Using UPET and the PET-OMat-S method, we computed the change in volume per atom and distance to the site's neighbours for 13 point defects in crystals that contain selenium, and the table gathers them in one place.

| crystal | crystal structure | defect | change in volume (%) | mean distance to neighbours (Å) |
|---|---|---|---|---|
| Mg3Se2S | Imm2 | Al-doped, cell of 30 atoms | -0.6 | 2.41 |
| InHgPSe | R3m | 14.3% Ga | -1.8 | 2.45 |
| InHgAsSe | R3m | Ti-doped, cell of 28 atoms | -1.0 | 2.50 |
| TaNbSe8 | P422 | 6.25% S | -1.0 | 2.55 |
| CdSe | zinc blende | 25% Mn | -4.0 | 2.55 |
| Zn3SeS2 | Cm | Cl-doped, cell of 36 atoms | 0.3 | 2.62 |
| Zr2Hf2Si4Se3S | I4mm | As-doped, cell of 48 atoms | 0.3 | 2.71 |
| MgPbSeS | R3m | Au-doped, cell of 28 atoms | 1.0 | 2.77 |
| MgCd2Te2Se | P3m1 | Bi-doped, cell of 24 atoms | 2.7 | 2.86 |
| Mg2Cd2SeS3 | Cmmm | I-doped, −1% biaxial strain in the (010) plane, cell of 32 atoms | 1.5 | 2.94 |
| Pb3TeSeS | P3m1 | In-doped, cell of 24 atoms | -1.0 | 3.01 |
| Mg2Pb4Se3S3 | Cm | Cl-doped, cell of 24 atoms | 1.3 | 3.13 |
| Sn2TeSe | R-3m | Cl-doped, cell of 28 atoms | 1.3 | 3.19 |

Of all the crystals in the table, Bi-doped MgCd2Te2Se has the largest change in volume per atom, at 2.7 %, and CdSe with 25% Mn has the smallest, at -4.0 %. There is a general tendency in the table for a larger change in volume per atom to go along with a larger distance to the site's neighbours. One exception is Al-doped Mg3Se2S. Its change in volume per atom of -0.6 % is larger than the -4.0 % of CdSe with 25% Mn, but its distance to the site's neighbours, at 2.41 Å, is smaller than that of CdSe with 25% Mn, at 2.55 Å. Likewise, when Cl-doped Zn3SeS2 is compared with In-doped Pb3TeSeS, the change in volume per atom is larger for Cl-doped Zn3SeS2 (0.3 %, against -1.0 % for In-doped Pb3TeSeS), but the distance to the site's neighbours of Cl-doped Zn3SeS2 is smaller than that of In-doped Pb3TeSeS, with 2.62 Å against 3.01 Å.